Using HSE06 in VASP, the minimum direct gaps were calculated for 10 crystals of space group P2_13, and these values make up the table below. Before these calculations, the structures of the crystals had been relaxed with a different method, r2SCAN. The column for mean atomic mass follows from the formula alone and is therefore not a calculated result.

```json
[
  {"crystal": "FeSi", "mean atomic mass (u)": 42, "minimum direct gap (eV)": 1.525},
  {"crystal": "WSnO4", "mean atomic mass (u)": 61, "minimum direct gap (eV)": 4.595},
  {"crystal": "RuSi", "mean atomic mass (u)": 65, "minimum direct gap (eV)": 0.856},
  {"crystal": "OsSi", "mean atomic mass (u)": 109, "minimum direct gap (eV)": 1.224},
  {"crystal": "IrSbS", "mean atomic mass (u)": 115, "minimum direct gap (eV)": 2.341},
  {"crystal": "IrSbTe", "mean atomic mass (u)": 147, "minimum direct gap (eV)": 1.668},
  {"crystal": "RhPSe", "mean atomic mass (u)": 71, "minimum direct gap (eV)": 2.148},
  {"crystal": "IrSbSe", "mean atomic mass (u)": 131, "minimum direct gap (eV)": 2.077},
  {"crystal": "WPbO4", "mean atomic mass (u)": 76, "minimum direct gap (eV)": 5.710},
  {"crystal": "PtSbAs", "mean atomic mass (u)": 131, "minimum direct gap (eV)": 0.820}
]
```

In this table, the minimum direct gap and the mean atomic mass do not seem to be related in any clear way. Taking only the 3 crystals that contain silicon, the mean minimum direct gap is 1.202 eV, while for the remaining crystals it is 2.766 eV. At 5.710 eV, the minimum direct gap of WPbO4 is the largest in the table, whereas PtSbAs has the smallest minimum direct gap, with 0.820 eV. The series IrSbS 2.341 eV, IrSbSe 2.077 eV, IrSbTe 1.668 eV shows a steady fall in minimum direct gap as one element is replaced by the next one down its group.